### Minimum direct gap and formation energy of crystals that contain tin, calculated values

I calculated the minimum direct gap and formation energy of 11 crystals that contain tin with r2SCAN in GPAW. The results are in the table.

```
crystal,minimum direct gap (eV),formation energy (eV/atom)
Si5Sn (P3m1),0.70,0.1067
SiSnPb2P4 (I-4),0.58,0.0173
Ag2SnBr6 (Fm-3m),1.18,-0.4898
Cs2SnAs2 (Ibam),1.54,-0.5923
GaSnCl5 (Immm),2.48,-1.0894
ZnSn2O3 (Cmm2),1.77,-1.2869
Cs2SnI3Br3 (R3m),0.94,-1.4063
SrSn2PbO6 (I-42m),2.66,-2.0284
Ti2SnPb3O9 (Pmm2),2.51,-2.2039
GaSnF5 (Immm),4.37,-2.5932
HfSi2SnO8 (Imm2),3.78,-2.6528
```

As a tendency, a higher formation energy goes with a smaller minimum direct gap. Compare Cs2SnAs2 with Cs2SnI3Br3: formation energy -0.5923 eV/atom against -1.4063 eV/atom, minimum direct gap 1.54 eV against 0.94 eV. The formation energy of Cs2SnAs2 is higher, and still its minimum direct gap is larger.

The formation energy ranges from -2.6528 eV/atom for HfSi2SnO8 to 0.1067 eV/atom for Si5Sn. Of the crystals, 4 contain oxygen. Their mean formation energy is -2.0430 eV/atom, that of the others -0.8639 eV/atom.